## Calculated density of states near the Fermi level and defect formation energy of point defects in crystals that contain zirconium

Calculations with PBE in VASP were carried out for 13 point defects in crystals that contain zirconium. The resulting density of states near the Fermi level and defect formation energy are summarized in the table.

| crystal | crystal structure | defect | DOS within 0.4 eV of the Fermi level (states/eV per atom) | defect formation energy (eV) |
|---|---|---|---|---|
| ZrN | I4/mmm | N interstitial, −0.75% biaxial strain in the (001) plane, cell of 33 atoms | 0.3 | 6.8 |
| Zr2Hf3C2N3 | Cm | Hf vacancy (site 1 of 3), cell of 29 atoms | 0.2 | 5.0 |
| CaZrPt6 | P4/mmm | Ca vacancy, cell of 31 atoms | 0.7 | 3.6 |
| Zr5C2N3 | R-3m | Zr vacancy (site 3 of 3), cell of 39 atoms | 0.2 | 3.5 |
| Zr3CN2 | P-3m1 | N vacancy, cell of 23 atoms | 0.3 | 3.1 |
| ZrTiSi4 | F222 | Si vacancy (next to 9 Si, 2 Ti and 3 Zr), cell of 35 atoms | 0.4 | 2.3 |
| Zr5CuSn3 | P6_3/mcm | Cu interstitial, cell of 37 atoms | 0.7 | 2.1 |
| Zr2Ni | I4/mcm | Ni vacancy, cell of 23 atoms | 1.2 | 1.9 |
| Zr2Hf2C3N | R3m | C-on-N antisite, cell of 32 atoms | 0.2 | 1.7 |
| ZrNbFe4 | F-43m | Zr-on-Fe antisite, cell of 24 atoms | 1.2 | 1.4 |
| ZrHf6TiC2N6 | Pm | C-on-N antisite (site 1 of 6), cell of 32 atoms | 0.3 | 1.4 |
| ZrOs | CsCl type | Os vacancy, cell of 31 atoms | 0.3 | 0.3 |
| ZrTa5C6 | P-3m1 | C vacancy (site 2 of 3), cell of 35 atoms | 0.3 | 0.2 |

The highest defect formation energy in the table is found for the N interstitial in ZrN (6.8 eV), and the lowest defect formation energy for the C vacancy in ZrTa5C6 (0.2 eV). When the crystals are compared by density of states near the Fermi level, no consistent pattern in the defect formation energy emerges. The 6 crystals that contain nitrogen have a mean defect formation energy of 3.6 eV, compared with 1.7 eV for the remaining crystals.